## Maximum gap near the Fermi level and defect formation energy for a set of nitrogen vacancies

Here we compare 13 nitrogen vacancies. For each one the table gives the maximum gap near the Fermi level and defect formation energy. The values come from PBEsol calculations in Quantum ESPRESSO 7.5.

| crystal | crystal structure | defect | max. gap near the Fermi level (eV) | defect formation energy (eV) |
|---|---|---|---|---|
| Al3GaB2N6 | Cm | N vacancy (site 6 of 6), cell of 35 atoms | 2.4 | 5.78 |
| GaAl3N4 | Cm | N vacancy (site 1 of 4), −2.25% biaxial strain in the (001) plane, cell of 31 atoms | 2.4 | 5.75 |
| YSc4GaN6 | P2/m | N vacancy (site 4 of 4), cell of 23 atoms | 0.5 | 3.87 |
| InAlN2 | P3m1 | N vacancy (next to 3 Al and 1 In), cell of 35 atoms | 1.4 | 3.87 |
| Zr3N4 | I-43d | N vacancy, cell of 27 atoms | 0.9 | 3.84 |
| YSc2Al3N6 | C2/m | N vacancy (site 2 of 2), cell of 35 atoms | 0.5 | 3.74 |
| Ga4InN5 | I-4 | N vacancy (next to 4 Ga), cell of 29 atoms | 1.8 | 3.72 |
| ScAl2GaN4 | P3m1 | N vacancy (next to 3 Ga and 1 Sc), cell of 31 atoms | 1.0 | 3.01 |
| MgGeN2 | P3m1 | N vacancy (next to 3 Ge and 1 Mg), +2% biaxial strain in the (0001) plane, cell of 35 atoms | 0.4 | 2.30 |
| Sc2AlIn2N5 | Imm2 | N vacancy (site 1 of 5), cell of 29 atoms | 0.6 | 2.07 |
| GaIn5N6 | P3m1 | N vacancy (site 6 of 6), cell of 35 atoms | 0.2 | 1.84 |
| Ga2InN3 | P6_3mc | N vacancy (next to 1 Ga and 3 In), cell of 35 atoms | 0.7 | 1.53 |
| Cu3N | ReO3 type | N vacancy, cell of 31 atoms | 0.3 | 1.19 |

The defect formation energy and the maximum gap near the Fermi level tend to rise together. A higher defect formation energy usually goes with a larger maximum gap near the Fermi level. An exception is the N vacancy in YSc4GaN6 against the N vacancy in ScAl2GaN4: the N vacancy in YSc4GaN6 has the higher defect formation energy of the two (3.87 eV against 3.01 eV), yet its maximum gap near the Fermi level of 0.5 eV is smaller than that of the N vacancy in ScAl2GaN4 (1.0 eV). The mean maximum gap near the Fermi level is 1.4 eV for the 6 crystals that contain aluminium and 0.7 eV for all others. We treat the defects as neutral. The energies refer to atoms exchanged with the pure elements.